Crystals that contain tellurium: minimum direct gaps

The following table contains minimum direct gaps for 8 crystals that contain tellurium. The values were calculated with GPAW 26.7.0 at the HSE06@PBE level. The calculations were performed on structures previously relaxed at the PBE+D3(BJ) level. The mean atomic mass given in the table is derived from the formula, not from the calculations.

```
crystal    structure  minimum direct gap (eV)  mean atomic mass (u)
WMoTe4          C2/m                      1.3                131.70
TeI2          rutile                      1.4                127.13
BiTeCl        P6_3mc                      1.7                124.01
GaTe          P6_3mc                      1.1                 98.66
W2TeS3          P3m1                      1.6                 98.58
Al3Ga5Te8       P3m1                      1.5                 90.65
GaTeCl          Pnnm                      2.9                 77.59
TeO2            Pbca                      3.1                 53.20
```

Where the minimum direct gap is larger, the mean atomic mass is, as a rule, lower. This tendency is not followed by TeI2 and GaTe. Although TeI2 has the larger minimum direct gap (1.4 eV against 1.1 eV), its mean atomic mass is higher (127.13 u against 98.66 u).

The tendency is likewise not followed by BiTeCl and Al3Ga5Te8. The larger minimum direct gap is found for BiTeCl (1.7 eV, compared with 1.5 eV for Al3Ga5Te8), while the mean atomic mass of BiTeCl, 124.01 u, is higher than that of Al3Ga5Te8, 90.65 u. The largest minimum direct gap in the table is found for TeO2 (3.1 eV), the smallest for GaTe (1.1 eV).